Calculations with PBE0 in PySCF gave the minimum direct gaps of 10 crystals with the zinc-blende structure. The table below shows the results. The crystal structures had been relaxed with PBE before these calculations. Unlike the other values, the mean atomic mass follows directly from the formula.

```
crystal,minimum direct gap (eV),mean atomic mass (u)
BN,11.2,12
RbF,7.6,52
BAs,4.8,43
BSb,4.4,66
AlSb,2.8,74
ZnSe,2.7,72
ZnTe,2.5,96
CdS,2.5,72
CdSe,1.8,96
CdTe,1.7,120
```

The table shows a tendency. The larger the minimum direct gap, the lower the mean atomic mass, in most cases. AlSb goes against this tendency when set beside CdS. Its minimum direct gap is larger (2.8 eV against 2.5 eV). Its mean atomic mass is higher (74 u against 72 u). The minimum direct gap of BN is 11.2 eV. This is the largest value in the table. The minimum direct gap of CdTe is the smallest, at 1.7 eV. The table holds 3 crystals that contain boron. The mean minimum direct gap is 6.8 eV for these and 3.1 eV for the rest. The series CdS 2.5 eV, CdSe 1.8 eV, CdTe 1.7 eV shows a steady fall in the minimum direct gap down the group.